The table below lists the surface energy and net spin moment per atom of 14 films with (001) faces, as calculated with r2SCAN in the unnamed code.

```
crystal         crystal structure    film  surface energy (J/m²)  net moment per atom (μB)
Ba2CuP2O8(001)               C2/m  13.2 Å                    0.4                     0.077
Sr2VO4(001)                I4/mmm   6.3 Å                    0.7                     0.141
CuWO4(001)                   P2/c  10.0 Å                    1.0                     0.167
NbNiO4(001)                  P2/c   9.9 Å                    1.2                     0.167
Nb2Cu3O8(001)                 P-1  11.5 Å                    1.0                     0.231
LiCu2F5(001)                 Cmcm   4.9 Å                    0.6                     0.250
Mg4VO5(001)                  I4/m   8.5 Å                    1.1                     0.300
SrCoGe2O6(001)               C2/c   7.9 Å                    0.9                     0.300
Sr2FeO3(001)                 Immm  12.4 Å                    0.7                     0.661
Ni(001)                       fcc  15.8 Å                    2.6                     0.748
Co3Ni2Pt(001)            I4_1/amd  10.5 Å                    2.6                     1.302
Al3Fe4(001)                I4/mmm   9.8 Å                    1.2                     1.341
FeCo4Ni4(001)              I4/mmm   3.5 Å                    2.4                     1.624
FeNi(001)                    Pmma  12.9 Å                    2.1                     1.844
```

Of the crystals in the table, FeNi(001) had the largest net spin moment per atom, at 1.844 μB, and Ba2CuP2O8(001) the smallest, at 0.077 μB. On the whole, where the surface energy was higher, the net spin moment per atom was larger too.

This tendency did not hold for NbNiO4(001) and Sr2FeO3(001). Although NbNiO4(001) had the higher surface energy (1.2 J/m² against 0.7 J/m²), its net spin moment per atom of 0.167 μB was smaller than the 0.661 μB of Sr2FeO3(001). Averaged over the 4 crystals that contain iron, the net spin moment per atom was 1.368 μB, and over the remaining ones 0.368 μB.